This table contains density of states near the Fermi level and mean nearest-neighbour distance of 17 crystals of four elements, computed at the PBEsol level with VASP 6.6.1.

| crystal | structure | DOS within 0.2 eV of the Fermi level (states/eV per atom) | mean nearest-neighbour distance (Å) |
|---|---|---|---|
| Ga2In2Te3Se | Pmm2 | 0.403 | 2.8814 |
| CaAg4SbP | R3m | 0.156 | 2.7171 |
| GaAuTeSe | P4mm | 0.366 | 2.6835 |
| ZrHfNb2Si4 | Pmm2 | 0.457 | 2.6191 |
| TaWMo2P4 | P-6m2 | 0.807 | 2.3651 |
| CoNiSi2Ge2 | R3m | 0.207 | 2.3443 |
| TiCoNi2Si4 | Pm | 0.567 | 2.3365 |
| TaSi3Ge3C | P3m1 | 0.289 | 2.2172 |
| ZrHf2Nb2N5 | R3m | 0.334 | 2.2150 |
| HfWCN | R3m | 0.300 | 2.1874 |
| TiCdSO2 | P4/mmm | 0.135 | 2.1720 |
| AlGa3Sb2N2 | Pmm2 | 0.301 | 2.1463 |
| ZrSi3Ge2C2 | R3m | 0.387 | 2.1430 |
| Ga4AsPN2 | Pm | 0.108 | 2.0671 |
| V2SiSnH2 | Pmm2 | 0.463 | 2.0617 |
| Na2ZnGeO4 | P-3m1 | 0.639 | 2.0567 |
| Sr2FeCoO6 | P4/mmm | 0.366 | 2.0394 |

TaWMo2P4 shows the highest density of states near the Fermi level of the table and Ga4AsPN2 the lowest. No clear relation between the mean nearest-neighbour distance and the density of states near the Fermi level is seen in this table.